Calculated maximum zone-centre phonon frequency without LO shift, volume per atom and minimum direct gap for crystals that contain lead

This report covers 6 crystals that contain lead. Their maximum zone-centre phonon frequency without LO shift, volume per atom and minimum direct gap were obtained from PBEsol calculations carried out with VASP.

| crystal | structure | max. phonon at Γ, no LO shift (cm⁻¹) | volume per atom (Å³) | minimum direct gap (eV) |
|---|---|---|---|---|
| SiPbC2 | P6_3mc | 877 | 14.0 | 0.8 |
| Zr2SnPbO6 | P4/mmm | 758 | 14.2 | 2.0 |
| ZnPbO2 | P4/nmm | 546 | 17.7 | 1.1 |
| SnPb2TeSe2 | I4mm | 124 | 29.6 | 0.2 |
| MgPbSeS | P3m1 | 321 | 30.1 | 1.7 |
| Pb4Se3S | P-6m2 | 176 | 34.1 | 1.0 |

Sorted from the largest volume per atom to the smallest volume per atom, the list starts with Pb4Se3S at 34.1 Å³ and ends with SiPbC2 at 14.0 Å³. Crystals with a higher maximum zone-centre phonon frequency without LO shift tend to have a smaller volume per atom, though this is not a strict rule. An example that breaks the trend is MgPbSeS, which has a higher maximum zone-centre phonon frequency without LO shift than SnPb2TeSe2 (321 cm⁻¹ and 124 cm⁻¹) but a volume per atom that is larger (30.1 Å³ and 29.6 Å³).